# Crystals that contain silicon and their bulk modulus and volume per atom

The bulk modulus and volume per atom shown here for 9 crystals that contain silicon were not measured but calculated, with r2SCAN as implemented in VASP.

| crystal | structure | bulk modulus (GPa) | volume per atom (Å³) |
|---|---|---|---|
| SrSi2 | I4_1/amd | 58 | 22.79 |
| Ca6SiBiN2 | Fm-3m | 61 | 22.71 |
| SiGe | I2_12_12_1 | 85 | 21.34 |
| Si7Sn | Pm | 87 | 21.69 |
| Si7Sn | P-43m | 87 | 21.69 |
| NiSiGe | P4/nmm | 140 | 14.11 |
| CoSiGe | half-Heusler | 160 | 13.46 |
| PdSi | CsCl type | 166 | 14.00 |
| TaSi | Cmmm | 190 | 15.58 |

The bulk modulus ranged from 58 GPa for SrSi2 to 190 GPa for TaSi. On the whole, the volume per atom decreased as the bulk modulus increased, so that crystals with a higher bulk modulus mostly had a smaller volume per atom. An exception to this tendency was TaSi: its bulk modulus was higher than that of CoSiGe (190 GPa against 160 GPa), yet its volume per atom was larger (15.58 Å³ against 13.46 Å³).